Using r2SCAN in VASP, the density of states near the Fermi level, lattice parameter a and density were calculated for 6 crystals with the rutile structure that contain sulfur, and the results are tabulated below.

```
crystal  DOS within 0.2 eV of the Fermi level (states/eV per atom)   a (Å)  density (g/cm³)
IrS2                                                          0.87  5.3552              8.0
MoS2                                                          0.60  5.8410              4.8
TiS2                                                          0.07  5.8629              3.2
VS2                                                           0.81  5.7017              3.7
RuS2                                                          0.35  5.3400              5.3
OsS2                                                          0.25  5.3298              8.1
```

The lattice parameter a of TiS2 is the largest in the table, at 5.8629 Å, and that of OsS2 the smallest, at 5.3298 Å. As a tendency, a larger lattice parameter a goes with a lower density. Compare IrS2 with RuS2: the lattice parameter a is 5.3552 Å against 5.3400 Å, so larger for IrS2, while the density of IrS2 is higher, 8.0 g/cm³ against 5.3 g/cm³.